Computed net spin moment per atom, Fermi velocity and density of states near the Fermi level of selected crystals that contain cobalt

For 9 crystals that contain cobalt, we calculated the net spin moment per atom, Fermi velocity and density of states near the Fermi level with PBE, using Quantum ESPRESSO, and collect the results in the following table. The crystal structures used here had been relaxed beforehand with PBEsol.

| crystal | structure | net moment per atom (μB) | mean Fermi velocity (×10⁵ m/s) | DOS within 0.2 eV of the Fermi level (states/eV per atom) |
|---|---|---|---|---|
| CoPt | CsCl type | 1.163 | 2.40 | 1.62 |
| Co2PtRh | R-3m | 1.139 | 3.44 | 1.18 |
| CoAg | Cmmm | 0.866 | 3.15 | 1.11 |
| CoPd | R-3m | 1.084 | 3.62 | 1.07 |
| CoCuPt2 | I-4m2 | 0.610 | 2.81 | 0.97 |
| FeCoO2 | P4/mmm | 1.748 | 1.41 | 0.81 |
| CoCu | P3m1 | 0.802 | 4.72 | 0.53 |
| TiAlCoIr | Pmmm | 0.217 | 3.14 | 0.49 |
| In2CoCu | P4/mmm | 0.163 | 6.07 | 0.39 |

In most cases, a higher density of states near the Fermi level goes together with a larger net spin moment per atom. A comparison of CoAg with FeCoO2 runs against this tendency: CoAg has a higher density of states near the Fermi level (1.11 states/eV per atom against 0.81 states/eV per atom), and yet its net spin moment per atom, 0.866 μB, is smaller than the 1.748 μB of FeCoO2. The 3 crystals that contain copper have a mean net spin moment per atom of 0.525 μB, compared with 1.036 μB for the remaining crystals.